Density and mean nearest-neighbour distance of crystals of four elements

Each of the 9 crystals of four elements in this table has its density and mean nearest-neighbour distance from an LDA calculation run in VASP 6.6.1.

\begin{tabular}{lrrr}
\hline
crystal & structure & density (g/cm³) & mean nearest-neighbour distance (Å) \\
\hline
Ca4SiI2Br2 & P-42m & 3.1 & 2.935 \\
AlGaIn2Sb4 & R3m & 5.5 & 2.691 \\
CdHgPF & P-6m2 & 7.4 & 2.452 \\
Ti2Ni2SiGe & Pmn2\_1 & 6.8 & 2.376 \\
NbAlMoC & P-6m2 & 7.0 & 2.286 \\
Zn3Tl2TeN2 & P6/mmm & 6.6 & 2.286 \\
CaHfO2F2 & R3m & 6.9 & 2.120 \\
La2TiGaO6 & P4/mmm & 7.1 & 2.079 \\
Mn2FeAuO4 & Pmmm & 8.6 & 1.981 \\
\hline
\end{tabular}

At the top stands Mn2FeAuO4, whose density of 8.6 g/cm³ is the highest in the table. At the other end lies Ca4SiI2Br2, at 3.1 g/cm³. As a rule, though not without exceptions, the density is lower where the mean nearest-neighbour distance is larger.

One pair that goes against it is CdHgPF and CaHfO2F2. Although CdHgPF has the larger mean nearest-neighbour distance, 2.452 Å compared with 2.120 Å, its density of 7.4 g/cm³ is higher than the 6.9 g/cm³ of CaHfO2F2. Splitting the table helps: the 3 entries that contain oxygen average 7.5 g/cm³ in density, the remaining ones 6.1 g/cm³.